# Calculated maximum gap near the Fermi level and substitution energy for aluminium-doped crystals

Here we turn to 7 aluminium-doped crystals. Their maximum gap near the Fermi level and substitution energy, as calculated with r2SCAN in VASP, are listed in the table that follows.

```json
[
  {"crystal": "CdGeAs2", "crystal structure": "I-42d", "defect": "Al-doped, cell of 40 atoms", "max. gap near the Fermi level (eV)": 0.2, "substitution energy (eV)": -0.514},
  {"crystal": "ZnSnSb2", "crystal structure": "I-42d", "defect": "Al-doped, cell of 32 atoms", "max. gap near the Fermi level (eV)": 0.3, "substitution energy (eV)": -0.164},
  {"crystal": "BaSn3S4", "crystal structure": "Pm", "defect": "Al-doped, cell of 32 atoms", "max. gap near the Fermi level (eV)": 0.4, "substitution energy (eV)": -0.017},
  {"crystal": "Cu2ZnSnSe4", "crystal structure": "I-42m", "defect": "Al-doped, cell of 32 atoms", "max. gap near the Fermi level (eV)": 0.5, "substitution energy (eV)": -0.107},
  {"crystal": "HfNiSn", "crystal structure": "half-Heusler", "defect": "Al-doped, cell of 24 atoms", "max. gap near the Fermi level (eV)": 0.5, "substitution energy (eV)": 0.774},
  {"crystal": "SrMg2Sb2", "crystal structure": "P-3m1", "defect": "Al-doped, cell of 30 atoms", "max. gap near the Fermi level (eV)": 1.2, "substitution energy (eV)": 1.780},
  {"crystal": "Y2ScGaN4", "crystal structure": "R-3m", "defect": "Al-doped, cell of 32 atoms", "max. gap near the Fermi level (eV)": 1.2, "substitution energy (eV)": 1.618}
]
```

The table suggests that the substitution energy generally follows the maximum gap near the Fermi level: crystals whose maximum gap near the Fermi level is larger mostly have a substitution energy that is higher too. Looking closely, Al-doped Cu2ZnSnSe4 and Al-doped BaSn3S4 do not fit the pattern. The maximum gap near the Fermi level is 0.5 eV for Al-doped Cu2ZnSnSe4 and 0.4 eV for Al-doped BaSn3S4, while the substitution energy is -0.107 eV for Al-doped Cu2ZnSnSe4 and -0.017 eV for Al-doped BaSn3S4, so the substitution energy of Al-doped Cu2ZnSnSe4 is lower. Averaging over the 4 crystals that contain tin, we obtain a substitution energy of 0.121 eV, whereas the rest of the table gives 0.961 eV.

We treat the defects as neutral, with energies that refer to exchanging atoms with the pure elements.